Below are band gaps of 6 crystals that contain lanthanum, calculated with PBE using FLEUR MaX-R8.1. The mean atomic mass column is taken from the formula, not calculated.

| crystal | structure | band gap (eV) | mean atomic mass (u) |
|---|---|---|---|
| La2YScO6 | P3m1 | 3.497 | 50.77 |
| LaCl3 | P6_3/m | 3.733 | 61.31 |
| LaAl3Pt | I4mm | 0.000 | 82.99 |
| LaBr3 | P6_3/m | 2.984 | 94.66 |
| LaI3 | P6_3/m | 2.180 | 129.90 |
| LaTiPt2 | Heusler | 0.000 | 144.23 |

LaCl3 3.733 eV, LaBr3 2.984 eV, LaI3 2.180 eV: the band gap decreases at each step down the group. Where the band gap is larger, the mean atomic mass is mostly lower. An exception: LaI3 has a larger band gap than LaAl3Pt (2.180 eV, 0.000 eV), and still its mean atomic mass is higher (129.90 u, 82.99 u).